Computed values for crystals that contain tellurium: minimum direct gaps

I calculated the minimum direct gaps of 20 crystals that contain tellurium with HSE06, using VASP, and put the results in the table below. Before these calculations, the geometries had already been relaxed with PBE. The mean atomic mass column comes straight from the chemical formula, not from the calculations.

```
crystal        structure  mean atomic mass (u)  minimum direct gap (eV)
Ge3Sn2Te5           C2/m                   109                    0.421
In8Te6SeS           Cmm2                   112                    0.428
BaTiTe2H2           Pmm2                    74                    0.685
Cu2HgSiTe4           I-4                   108                    0.837
Pb3TeSe2            Immm                   151                    0.885
P2Te3               Pnma                    89                    0.944
HgPbTe2             P3m1                   166                    0.997
Pb3Te2Se            P3m1                   159                    1.479
MgCd4TeS4          I-4m2                    73                    1.569
Na2Te           P6_3/mmc                    58                    1.672
ZnSnTeSe            P3m1                    98                    1.742
Ba2ZnTeO6          Fm-3m                    56                    1.996
Zn5TeS4            I-4m2                    58                    2.112
ScBiTeO2            I4mm                    83                    2.202
Mg2TeS             P-4m2                    52                    2.558
Mg2TeS                Cm                    52                    2.750
LiAlTe2            I-42d                    72                    3.183
Ca2TeSe             R-3m                    72                    3.369
Li3TaTe4O12           P1                    45                    4.348
BeTe         zinc blende                    68                    4.485
```

Of all the entries, BeTe comes out with the largest minimum direct gap (4.485 eV), while the smallest minimum direct gap belongs to Ge3Sn2Te5 (0.421 eV). The mean atomic mass and the minimum direct gap run against each other fairly well: a higher mean atomic mass mostly means a smaller minimum direct gap, with some exceptions.

One case that doesn't fit is Pb3Te2Se compared with BaTiTe2H2. The mean atomic mass of Pb3Te2Se is 159 u and that of BaTiTe2H2 is 74 u, but the minimum direct gap of Pb3Te2Se (1.479 eV) is larger than the 0.685 eV of BaTiTe2H2. The mean minimum direct gap is 2.849 eV among the 3 crystals that contain oxygen, against 1.772 eV among those that don't. With a mean atomic mass of 73 u for MgCd4TeS4 and 72 u for Ca2TeSe, the two are close, yet the minimum direct gap comes out at 1.569 eV and 3.369 eV.